### Results for chlorine-doped crystals: distance to the site's neighbours and substitution energy

The table lists the distance to the site's neighbours and substitution energy of 8 chlorine-doped crystals, which we calculate with PBE+D3(BJ) in GPAW 26.7.0.

| crystal | crystal structure | defect | mean distance to neighbours (Å) | substitution energy (eV) |
|---|---|---|---|---|
| Mo4TeSeS6 | P3m1 | Cl-doped, cell of 36 atoms | 2.51 | 1.202 |
| Ga4SeS3 | P3m1 | Cl-doped, cell of 32 atoms | 2.59 | 0.539 |
| Ga3InSe4 | P3m1 | Cl-doped, cell of 32 atoms | 2.61 | 0.525 |
| Te | P3_221 | Cl-doped, cell of 27 atoms | 2.90 | -0.234 |
| Sn2SeS3 | P3m1 | Cl-doped, cell of 24 atoms | 2.76 | -0.353 |
| VMoSe2S2 | P-6m2 | Cl-doped, cell of 24 atoms | 2.44 | -0.459 |
| HfSeS | P3m1 | Cl-doped, cell of 27 atoms | 2.67 | -0.677 |
| TaSe2 | P6_3mc | Cl-doped, cell of 36 atoms | 2.55 | -0.749 |

The largest value of the substitution energy belongs to Cl-doped Mo4TeSeS6 (1.202 eV) and the smallest to Cl-doped TaSe2 (-0.749 eV). The distance to the site's neighbours does not follow the substitution energy in any clear way across these crystals. We treat all defects as neutral and compute their energies for atoms exchanged with the pure elements.